### Electron affinity, minimum direct gap and ionisation energy of films with (100) faces

Here we collect 12 films with (100) faces together with their electron affinity, minimum direct gap and ionisation energy. Every value was calculated with PW91, using SIESTA. The atomic positions and cell shapes come from an earlier relaxation with PBEsol.

| crystal | crystal structure | film | electron affinity (eV) | minimum direct gap (eV) | ionisation energy (eV) |
|---|---|---|---|---|---|
| ZrO2(100) | P4_2/nmc | 3.6 Å | 2.552 | 3.6 | 6.083 |
| Mg4CdS5(100) | I-4m2 | 8.1 Å | 3.188 | 2.9 | 6.056 |
| Sr2ZrHfO6(100) | I4/m | 8.6 Å | 1.740 | 3.9 | 5.577 |
| Li3PS4(100) | I-42m | 8.3 Å | 3.406 | 2.1 | 5.498 |
| AlGa2P2N(100) | Imm2 | 7.2 Å | 4.481 | 0.5 | 4.958 |
| VZn2BAs4(100) | I-4 | 5.3 Å | 4.465 | 0.4 | 4.757 |
| MgGeN2(100) | Pna2_1 | 5.5 Å | 3.164 | 1.7 | 4.732 |
| SrZrO3(100) | Pnma | 5.8 Å | 1.029 | 3.7 | 4.685 |
| In3SbAs2(100) | I-4m2 | 6.6 Å | 4.385 | 0.8 | 4.630 |
| Sc3Ga2N5(100) | C2/m | 13.5 Å | 3.223 | 0.9 | 4.060 |
| YSc2InN4(100) | I-4m2 | 6.9 Å | 2.606 | 0.9 | 3.491 |
| CsRbSe(100) | P4/nmm | 5.7 Å | 0.464 | 2.0 | 2.482 |

The minimum direct gap ranges from 0.4 eV for VZn2BAs4(100) up to 3.9 eV for Sr2ZrHfO6(100). The minimum direct gap and the electron affinity tend to move in opposite directions: crystals with a larger minimum direct gap usually have a smaller electron affinity.

Li3PS4(100) and YSc2InN4(100) go against the tendency. Although the minimum direct gap of Li3PS4(100) is larger (2.1 eV versus 0.9 eV), its electron affinity is larger than that of YSc2InN4(100) (3.406 eV versus 2.606 eV). The 3 crystals that contain zirconium have a mean minimum direct gap of 3.7 eV, the others one of 1.4 eV.